Here we turn to 8 crystals that contain calcium. Their bulk modulus and elastic constant C33, as listed in the table, come from calculations with MACE-MPA-0+D3(BJ) performed in MACE 0.3.16.

```
crystal     structure  bulk modulus (GPa)  C33 (GPa)
SrCa2S3         P-3m1                58.7      99.37
SrCa2Se3        P-3m1                52.4      87.37
Ba2CaTi3O9      P-3m1               183.1     335.42
CaTi3Pb2O9       P4mm                94.9      67.83
BaCaSb4O12      P-31m                97.2     107.04
CaHfAl2O6      P4/mmm               200.0     382.21
SrCaPCl        P4/mmm                46.9     154.57
SrCa2Te3        P-3m1                38.5      63.93
```

No crystal in the table exceeds CaHfAl2O6 in elastic constant C33 (382.21 GPa), and none falls below SrCa2Te3 (63.93 GPa). Where the elastic constant C33 is higher, the bulk modulus is usually higher too. The tendency is not without exceptions. Thus SrCaPCl has a higher elastic constant C33 than CaTi3Pb2O9 (154.57 GPa against 67.83 GPa), yet its bulk modulus is lower: 46.9 GPa compared with 94.9 GPa. Along SrCa2S3 99.37 GPa, SrCa2Se3 87.37 GPa, SrCa2Te3 63.93 GPa, where only one element changes as one goes down its group, the elastic constant C33 diminishes from each member to the next. The 4 crystals that contain oxygen have a mean elastic constant C33 of 223.12 GPa, compared with 101.31 GPa for the rest. Calculations of this kind do not show whether all of these crystals can be made. Some of them exist only on paper.